The table lists the net spin moment per atom and volume per atom of 9 crystals of space group P4/nmm, which I calculated with PBE in VASP 6.6.1. Unlike the other columns, the mean atomic mass follows directly from the formula.

| crystal | net moment per atom (μB) | volume per atom (Å³) | mean atomic mass (u) |
|---|---|---|---|
| LaCo4Ni6Ge2 | 0.5 | 13.01 | 67.1 |
| ScFe2P2 | 0.0 | 13.07 | 43.7 |
| FeMo | 1.1 | 13.73 | 75.9 |
| MnCuAs | 0.0 | 14.51 | 64.5 |
| CeRuPO | 0.2 | 16.17 | 72.0 |
| CeFeSi | 0.1 | 18.20 | 74.7 |
| YFeBiO | 0.7 | 19.60 | 92.4 |
| Ba2Mg3MnCd4 | 0.4 | 28.95 | 85.2 |
| PrSbTe | 0.7 | 30.07 | 130.1 |

Broadly, the mean atomic mass rises with the net spin moment per atom across the table, though not in every case. One exception is LaCo4Ni6Ge2: its net spin moment per atom is larger than that of CeFeSi (0.5 μB against 0.1 μB), yet its mean atomic mass is lower (67.1 u against 74.7 u).